Computed values for single layers: band gap and electron affinity

The table covers 10 single layers. Its columns give the band gap and electron affinity, as calculated with HSE06@PBE in GPAW. The calculations used structures relaxed beforehand with PBE+D3(BJ).

| crystal | band gap (eV) | electron affinity (eV) |
|---|---|---|
| MgZnCl4 | 6.06 | 2.9 |
| AlBr3 | 5.19 | 2.6 |
| AlAgCl4 | 4.77 | 2.8 |
| CaCdBr4 | 4.52 | 3.7 |
| Li3AlGa2S6 | 3.81 | 3.9 |
| CaPb3I8 | 3.46 | 3.3 |
| Bi2TeSe2 | 1.71 | 4.5 |
| ZrHf3Se4S4 | 1.54 | 4.7 |
| CaAsTe3 | 1.41 | 4.5 |
| SnSe2 | 1.37 | 5.0 |

Among these crystals, the electron affinity is largest for SnSe2 and smallest for AlBr3. The values are 5.0 eV and 2.6 eV. Crystals with a larger electron affinity mostly have a smaller band gap. The tendency does not hold for MgZnCl4 and AlBr3. The electron affinity of MgZnCl4 is larger: 2.9 eV against 2.6 eV. But its band gap is larger: 6.06 eV against 5.19 eV.